Calculated volume per atom and formation energy for 15 crystals of space group P6_3/mmc are tabulated here. Method: PBEsol, program: Quantum ESPRESSO 7.5.

```
crystal	volume per atom (Å³)	formation energy (eV/atom)
Na3Bi	30.5	-0.38
LaCuPb	24.8	-0.42
GaInSe3	24.5	-0.37
ScTe	24.3	-1.23
BaHCl	22.4	-1.60
Na2S	20.0	-0.98
LiAuSe	19.4	-0.48
LiNbF3	17.4	-2.02
ScAuO2	13.6	-2.27
ScMn2	13.3	-0.18
Ta3AlC2	13.0	-0.64
Zn2In2O5	12.8	-1.50
Cu3Ge	12.2	-0.03
MgVN2	9.0	-1.11
ScBC	8.7	-0.72
```

Of all entries, Na3Bi has the largest volume per atom at 30.5 Å³, while ScBC has the smallest at 8.7 Å³. In this set, the formation energy does not follow the volume per atom in any clear way.